For 18 crystals of space group P6_3/mmc that contain oxygen, the table gives the density and volume per atom that PET-OMAD-S calculations in UPET 0.3.1 yield. The calculations do not produce the mean atomic mass. It follows from the formula.

```
crystal  mean atomic mass (u)  density (g/cm³)  volume per atom (Å³)
GaAgO2                   52.4             7.29                  11.9
Ga2O3                    37.5             6.05                  10.3
LuAlO3                   50.0             7.36                  11.3
Na2CO3                   17.7             2.38                  12.3
CoAgO2                   49.7             7.72                  10.7
InCuO2                   52.6             6.39                  13.7
NaGaO2                   31.2             4.19                  12.4
YCuO2                    46.1             5.09                  15.0
YAuO2                    79.5             8.17                  16.1
ScAgO2                   46.2             5.67                  13.5
TiO2                     26.6             1.84                  24.1
LuGaO3                   58.5             8.16                  11.9
Sc2SO2                   30.8             3.86                  13.2
RbO                      50.7             4.11                  20.5
BaO                      76.7             5.22                  24.4
NaLiO2                   15.5             2.46                  10.5
BaRuO3                   57.3             7.18                  13.2
YAlO3                    32.8             4.66                  11.7
```

As a rule, the density is higher where the mean atomic mass is higher. BaO runs against this tendency: its mean atomic mass is higher than that of CoAgO2 (76.7 u against 49.7 u), yet its density is lower (5.22 g/cm³ against 7.72 g/cm³). Although the atoms of BaO are heavier, it is the less dense of the two, because they take up more room: 24.4 Å³ per atom against 10.7 Å³ for CoAgO2. On average, the density is 3.01 g/cm³ for the 3 crystals that contain sodium and 5.92 g/cm³ for the rest. Of all entries, YAuO2 has the highest density, at 8.17 g/cm³, and TiO2 the lowest density, at 1.84 g/cm³. With 50.0 u and 50.7 u, LuAlO3 and RbO almost match in mean atomic mass, yet they reach a density of 7.36 g/cm³ and 4.11 g/cm³.